# Surface energy and mean nearest-neighbour distance for films that contain rubidium

We calculated the surface energy and mean nearest-neighbour distance of 9 films that contain rubidium with PET-MAD-S 1.6, using UPET 0.3.1. The values are collected below.

| crystal | crystal structure | film | surface energy (J/m²) | mean nearest-neighbour distance (Å) |
|---|---|---|---|---|
| Rb2SbBr6(111) | Fm-3m | 18.4 Å | 0.09 | 2.9072 |
| Rb2K3Cl5(010) | C2/m | 10.7 Å | 0.24 | 3.2296 |
| Cs4RbF5(010) | C2/m | 8.5 Å | 0.31 | 2.7901 |
| Cs3RbI2Br2(10-10) | R-3m | 7.4 Å | 0.21 | 3.5186 |
| RbLiSe(100) | P4/nmm | 16.0 Å | 0.39 | 2.8424 |
| Rb2CaHfSe4(010) | C2/m | 6.1 Å | 0.58 | 2.8169 |
| Rb2LiRhCl6(10-10) | P-3m1 | 17.9 Å | 0.15 | 2.5779 |
| RbHfAgTe3(010) | P2_1/m | 8.3 Å | 0.33 | 2.8848 |
| Cs2RbKS6(010) | Cm | 11.4 Å | 0.26 | 2.5640 |

At the two ends of the mean nearest-neighbour distance range are Cs3RbI2Br2(10-10), with 3.5186 Å, and Cs2RbKS6(010), with 2.5640 Å. The surface energy and the mean nearest-neighbour distance show no clear relation in this table.